The following data cover 14 crystals of space group I4mm. For each crystal they give the density and volume per atom, calculated with PET-MAD-S 1.6 in UPET 0.3.1.

```
crystal        density (g/cm³)  volume per atom (Å³)
LuYCl5F                    3.0                  32.4
Rb2SnI4BrCl                4.2                  39.6
TaVO5                      4.4                  16.9
SrCdSi3                    4.5                  21.1
Sr2CaTi2O7                 4.6                  12.6
Sc3AlInN5                  5.2                  11.1
YSc2Ga2N5                  5.6                  11.6
AlGaInSb3                  5.9                  26.9
ScZr2HfCu4Si8              6.0                  15.4
CdSnPbSe3                  6.9                  27.0
BaCuPbO4                   8.0                  14.0
HfTiAg                     9.8                  18.8
Cu2AgAuSn2                10.1                  18.3
YZnPt                     10.1                  19.1
```

The volume per atom and the density do not appear to be related in any clear way in these data. The density of a crystal follows from two quantities. These are the mean atomic mass and the volume per atom. Their ratio, in u per Å³, times 1.6605 gives the density in g/cm³. Crystals that contain copper number 3 in this table. Their mean density is 8.0 g/cm³, compared with 5.8 g/cm³ for the others. Such results say nothing about whether each crystal can actually be made. Some of the crystals have so far been described only on paper.